## Results for crystals of three elements: band gaps

For 14 crystals of three elements I calculated the band gaps with HSE06+D3(BJ)-ATM, using the unnamed code, and the following table sets out the results. The crystal structures had been relaxed beforehand with a different method, PBE. The mean atomic mass in the table is not a result of the calculations. It follows directly from the formula.

| crystal | structure | mean atomic mass (u) | band gap (eV) |
|---|---|---|---|
| Ga2PN | P-4m2 | 46 | 0.31 |
| LaY4N5 | R-3m | 56 | 0.97 |
| Sc3Ga2N5 | I4/mmm | 34 | 1.31 |
| Sc3Al2N5 | Immm | 26 | 1.69 |
| LiAuO | I4/mmm | 73 | 1.89 |
| Sc3Ga2N5 | Immm | 34 | 2.17 |
| Sc3InN4 | P-6m2 | 38 | 2.19 |
| TiVO4 | Pmn2_1 | 27 | 2.49 |
| HfSn3O8 | P-4m2 | 55 | 2.55 |
| Ge3SnO8 | P2/m | 39 | 2.68 |
| Mg4As2O9 | P-3 | 26 | 2.94 |
| TaAgO3 | C2/c | 67 | 3.52 |
| CuScO2 | P6_3/mmc | 35 | 3.78 |
| Hf3TiO8 | I-42m | 59 | 5.10 |

I find the largest band gap for Hf3TiO8, at 5.10 eV, and the smallest for Ga2PN, at 0.31 eV. In this set, the mean atomic mass and the band gap appear to vary independently of each other. If I average the band gap over the 6 crystals that contain nitrogen, I get 1.44 eV. For the rest the mean is 3.12 eV.